# Substitution energy and maximum gap near the Fermi level across point defects in crystals that contain germanium

This table holds calculated values of substitution energy and maximum gap near the Fermi level for 10 point defects in crystals that contain germanium. The calculations used HSE06 and were run in VASP.

```
crystal      crystal structure                      defect  substitution energy (eV)  max. gap near the Fermi level (eV)
GeO2                  P4_12_12  Se-doped, cell of 24 atoms                      2.80                                3.67
Sc2Ge2O7                  C2/m  Sn-doped, cell of 33 atoms                      1.32                                5.90
GeSe2                    I-42d   I-doped, cell of 48 atoms                      1.33                                1.42
CdGeAs2                  I-42d  Al-doped, cell of 40 atoms                     -0.31                                0.60
MgGeN2                  Pna2_1  As-doped, cell of 32 atoms                      2.79                                3.13
Zr3GeO8                  I-42m   S-doped, cell of 24 atoms                      4.89                                3.95
GeTe                       R3m  Sn-doped, cell of 54 atoms                     -0.28                                0.83
Ge3N4                   P6_3/m  Se-doped, cell of 42 atoms                      5.96                                2.32
CuAgHgGeTe4                I-4  Cd-doped, cell of 40 atoms                     -0.69                                0.46
Mg8SiGe3                 Pm-3m   P-doped, cell of 24 atoms                     -0.37                                0.29
```

The substitution energy spans from -0.69 eV for Cd-doped CuAgHgGeTe4 to 5.96 eV for Se-doped Ge3N4. In most pairs of crystals, the one with the higher substitution energy also has the larger maximum gap near the Fermi level. Se-doped Ge3N4 and Sn-doped Sc2Ge2O7 go against this tendency. Se-doped Ge3N4 has the higher substitution energy (5.96 eV against 1.32 eV), yet its maximum gap near the Fermi level, 2.32 eV, is smaller than that of Sn-doped Sc2Ge2O7, 5.90 eV. With substitution energies of 1.32 eV and 1.33 eV, Sn-doped Sc2Ge2O7 and I-doped GeSe2 are close in substitution energy. Their maximum gaps near the Fermi level differ clearly, at 5.90 eV and 1.42 eV. Defect energies are given for neutral defects, with atoms exchanged with the pure elements.